Crystals that contain oxygen and their calculated density and band gap

Listed below are the density and band gap of 9 crystals that contain oxygen, as calculated using AM05 and the Quantum ESPRESSO code.

| crystal | density (g/cm³) | band gap (eV) |
|---|---|---|
| Sr2VReO6 (Fm-3m) | 7.2 | 0.00 |
| AlCuO2 (R-3m) | 5.5 | 0.40 |
| MgRh2O4 (spinel) | 6.3 | 1.05 |
| KLaTi2O6 (Fm-3m) | 5.2 | 1.82 |
| La2MgO4 (I4/mmm) | 6.5 | 2.44 |
| MgZnO2 (R-3m) | 5.3 | 2.52 |
| Mg3ZnO4 (Pmmm) | 4.4 | 2.86 |
| ZnCdSi2O6 (R3) | 5.3 | 2.95 |
| LiAlO2 (R-3m) | 3.4 | 6.24 |

Of all entries, Sr2VReO6 shows the highest density, 7.2 g/cm³, and LiAlO2 the lowest, 3.4 g/cm³. The density tends to be lower where the band gap is larger, although the trend is not strict. An exception is La2MgO4: its band gap (2.44 eV) is larger than that of AlCuO2 (0.40 eV), yet its density (6.5 g/cm³) is higher than that of AlCuO2 (5.5 g/cm³).

These results do not imply that all of the crystals can be prepared. Calculations of this kind are silent on that question, and some of the structures are hypothetical.